**Comparing crystals that contain tellurium by minimum direct gap, density and volume per atom**

The table brings together 10 crystals that contain tellurium and their minimum direct gap, density and volume per atom, every figure the result of a calculation with optB86b-vdW, run in VASP.

```json
[
  {"crystal": "InBiTeSe2 (R3m)", "minimum direct gap (eV)": 0.488, "density (g/cm³)": 6.9, "volume per atom (Å³)": 29.27},
  {"crystal": "Ga2TeSe (R3m)", "minimum direct gap (eV)": 0.382, "density (g/cm³)": 5.2, "volume per atom (Å³)": 27.54},
  {"crystal": "MoTeS (R3m)", "minimum direct gap (eV)": 1.446, "density (g/cm³)": 6.7, "volume per atom (Å³)": 21.02},
  {"crystal": "WMoTe4 (P-3m1)", "minimum direct gap (eV)": 0.926, "density (g/cm³)": 8.6, "volume per atom (Å³)": 25.35},
  {"crystal": "Mo2TeSe3 (P-3m1)", "minimum direct gap (eV)": 0.776, "density (g/cm³)": 7.1, "volume per atom (Å³)": 21.63},
  {"crystal": "GeBi2Te4 (R-3m)", "minimum direct gap (eV)": 0.516, "density (g/cm³)": 7.3, "volume per atom (Å³)": 32.45},
  {"crystal": "CdTe (zinc blende)", "minimum direct gap (eV)": 0.563, "density (g/cm³)": 5.7, "volume per atom (Å³)": 35.22},
  {"crystal": "WMoTe2S2 (P3m1)", "minimum direct gap (eV)": 1.264, "density (g/cm³)": 7.7, "volume per atom (Å³)": 21.47},
  {"crystal": "InTe (R3m)", "minimum direct gap (eV)": 0.154, "density (g/cm³)": 5.6, "volume per atom (Å³)": 35.90},
  {"crystal": "WMo3Te8 (P-6m2)", "minimum direct gap (eV)": 0.963, "density (g/cm³)": 8.2, "volume per atom (Å³)": 25.34}
]
```

The minimum direct gap and the volume per atom pull in opposite directions for most of these crystals, a larger minimum direct gap generally coming with a smaller volume per atom. The comparison of CdTe with Ga2TeSe goes against the trend. With 0.563 eV to 0.382 eV, CdTe has the larger minimum direct gap, but with 35.22 Å³ to 27.54 Å³, its volume per atom is the larger of the two. If the table is split in two, the 5 crystals that contain molybdenum average 1.075 eV in minimum direct gap, while the remaining ones average 0.421 eV. No crystal in the table has a minimum direct gap above that of MoTeS, which comes to 1.446 eV, and none falls below that of InTe, at 0.154 eV.